Listed below are 6 films that contain sulfur with their electron affinity, band gap and ionisation energy. All values were calculated with r2SCAN, using the unnamed plane-wave code. The structures used here were relaxed in advance at the LDA level.

| crystal | crystal structure | film | electron affinity (eV) | band gap (eV) | ionisation energy (eV) |
|---|---|---|---|---|---|
| Y4Te4SeS(100) | Imm2 | 6.7 Å | 3.5 | 0.32 | 3.78 |
| Cu2SnS3(010) | Cc | 11.3 Å | 4.7 | 0.24 | 4.89 |
| MgSnTeS(11-20) | R3m | 6.1 Å | 3.3 | 1.71 | 5.00 |
| Mg2CdHg2Te3S2(010) | Cm | 6.5 Å | 3.7 | 2.06 | 5.71 |
| Zr2SN2(11-20) | P6_3/mmc | 7.1 Å | 3.9 | 2.00 | 5.86 |
| In2S3(11-20) | R-3 | 6.5 Å | 4.4 | 2.16 | 6.55 |

Crystals with a higher ionisation energy mostly have a larger band gap as well. Cu2SnS3(010) and Y4Te4SeS(100) are an exception. The ionisation energy of Cu2SnS3(010), 4.89 eV, exceeds that of Y4Te4SeS(100), 3.78 eV, yet the band gap of Cu2SnS3(010) is smaller: 0.24 eV against 0.32 eV. In2S3(11-20) has the largest band gap in the table, at 2.16 eV, and Cu2SnS3(010) the smallest, at 0.24 eV.